**A table of band gaps for crystals that contain arsenic**

Below are the band gaps of 9 crystals that contain arsenic. They come from PBE+D3 calculations in CP2K. Before these calculations, all structures had been relaxed with PBEsol. The mean atomic mass comes from the chemical formula, not from the calculations.

```
crystal     structure  mean atomic mass (u)  band gap (eV)
In4SbAs3           Pc                 100.7          0.000
Bi3As5            R3m                 125.2          0.000
AlGaSbAs         P3m1                  73.3          0.000
TlBAsP            R3m                  80.3          0.000
AlGaIn2As4         Cm                  78.3          0.155
GaB3SbAs3         R3m                  56.1          0.172
AlGaInAs3        Imm2                  72.7          0.484
Ga5As2P3        I-4m2                  59.1          1.196
Cu2As2O7         C2/m                  35.4          1.348
```

For the 3 crystals that contain antimony, the band gap averages 0.057 eV. The remaining crystals average 0.530 eV. Mean atomic mass and band gap mostly run in opposite directions. A higher mean atomic mass usually comes with a smaller band gap. AlGaIn2As4 and AlGaSbAs go against this trend. The mean atomic mass of AlGaIn2As4 is higher (78.3 u against 73.3 u). Yet its band gap is larger: 0.155 eV against 0.000 eV.